Films with (001) faces that contain oxygen: electron affinity, surface energy, band gap and ionisation energy

For 8 films with (001) faces that contain oxygen, the table gives the electron affinity, surface energy, band gap and ionisation energy as calculated with HSE06 in VASP 6.6.1.

| crystal | crystal structure | film | electron affinity (eV) | surface energy (J/m²) | band gap (eV) | ionisation energy (eV) |
|---|---|---|---|---|---|---|
| Ba2CuP2O8(001) | C2/m | 19.8 Å | 3.2 | 0.32 | 3.56 | 6.71 |
| ScVO4(001) | I4_1/a | 13.2 Å | 4.8 | 0.52 | 4.10 | 8.94 |
| Li2O(001) | Pnma | 5.8 Å | 0.9 | 0.55 | 3.59 | 4.50 |
| Mg4VO5(001) | I4/m | 8.5 Å | 1.3 | 1.02 | 1.57 | 2.85 |
| ZnGeO3(001) | Pnma | 7.5 Å | 4.9 | 1.20 | 3.17 | 8.08 |
| SrSnO3(001) | Pnma | 11.4 Å | 4.1 | 1.28 | 2.93 | 6.98 |
| LiInSi2O6(001) | C2/c | 10.1 Å | 3.7 | 1.31 | 3.46 | 7.17 |
| Ta2ZnO6(001) | P4_2/mnm | 18.3 Å | 4.1 | 1.94 | 4.05 | 8.18 |

ZnGeO3(001) has the largest electron affinity in the table, 4.9 eV, and Li2O(001) the smallest, 0.9 eV. A higher ionisation energy mostly goes with a larger electron affinity in this table. Compare ScVO4(001) with ZnGeO3(001). The ionisation energy of ScVO4(001) is higher (8.94 eV against 8.08 eV), while its electron affinity is smaller (4.8 eV against 4.9 eV).